We calculated the band gaps of 6 crystals of space group Pnma that contain oxygen with LDA in SIESTA 5.4.2, and the results are listed below. Before these calculations, all structures were relaxed with PBE. The mean atomic mass is included for reference and follows from the formula alone.

| crystal | band gap (eV) | mean atomic mass (u) |
|---|---|---|
| MgCO3 | 4.326 | 16.9 |
| CaCO3 | 4.513 | 20.0 |
| LiCoPO4 | 0.000 | 23.0 |
| TiO2 | 2.853 | 26.6 |
| SrCO3 | 4.359 | 29.5 |
| BaCO3 | 4.093 | 39.5 |

In this table, the band gap and the mean atomic mass show no clear relation to each other. Compare MgCO3 with SrCO3: the band gap is almost equal, 4.326 eV against 4.359 eV, while the mean atomic mass is 16.9 u against 29.5 u.

Band gaps calculated with LDA are usually smaller than measured ones.